**Calculated Fermi velocity and density of states near the Fermi level for crystals of two elements**

This table holds the calculated Fermi velocity and density of states near the Fermi level of 16 crystals of two elements. The calculations were done in ABINIT 10.8.3 at the LDA level. The crystal structures had been relaxed with PBE before these calculations. The mean atomic mass in the table is not a calculated result. It follows directly from the formula.

```
crystal  structure  mean Fermi velocity (×10⁵ m/s)  DOS within 0.2 eV of the Fermi level (states/eV per atom)  mean atomic mass (u)
NbSi2       I4/mmm                           6.662                                                      0.319                    50
TaSi2       I4/mmm                           7.342                                                      0.286                    79
WC         WC type                           5.181                                                      0.151                    98
TiSi          Cmmm                           4.256                                                      0.597                    38
Hf2Pd       I4/mmm                           4.561                                                      0.645                   154
NbC        WC type                           3.617                                                      0.833                    52
SiC      rock salt                           5.082                                                      0.153                    20
MgB2        P6/mmm                           8.304                                                      0.235                    15
TaC      rock salt                           9.344                                                      0.325                    96
NbAs2       I4/mmm                           7.904                                                      0.499                    81
ReW           Cmmm                           6.781                                                      0.867                   185
SrSi2       I4/mmm                           5.154                                                      0.440                    48
TaC       P6_3/mmc                           6.052                                                      0.453                    96
Ge3Pb         P3m1                           4.225                                                      0.215                   106
HfN      NiAs type                           5.137                                                      0.272                    96
SrN2        I4/mmm                           5.033                                                      0.519                    39
```

Knowing the Fermi velocity of a crystal here does not tell you much about its density of states near the Fermi level. NbSi2 and ReW have nearly the same Fermi velocity (6.662 ×10⁵ m/s and 6.781 ×10⁵ m/s), but clearly different values of the density of states near the Fermi level: 0.319 states/eV per atom and 0.867 states/eV per atom. The highest density of states near the Fermi level in the table belongs to ReW, with 0.867 states/eV per atom, and the lowest to WC, with 0.151 states/eV per atom.